Using VASP 6.6.1 with PBE, the volumes per atom were calculated for 7 crystals with the rock-salt structure that contain osmium, and the results are collected below. The mean atomic mass column follows from the formulas and is not an outcome of the calculations.

| crystal | volume per atom (Å³) | mean atomic mass (u) |
|---|---|---|
| OsH | 8.3 | 95.62 |
| BeOs | 11.5 | 99.62 |
| OsF | 14.9 | 104.61 |
| CaOs | 24.4 | 115.15 |
| OsTe | 20.4 | 158.91 |
| ErOs | 21.5 | 178.75 |
| HgOs | 20.0 | 195.41 |

- The table shows a tendency for mean atomic mass and volume per atom to increase together: where the mean atomic mass is higher, the volume per atom is mostly larger.
- HgOs and CaOs run against this tendency. The mean atomic mass of HgOs is higher (195.41 u against 115.15 u), yet its volume per atom is smaller (20.0 Å³ against 24.4 Å³).
- The largest volume per atom in the table belongs to CaOs (24.4 Å³). The smallest belongs to OsH (8.3 Å³).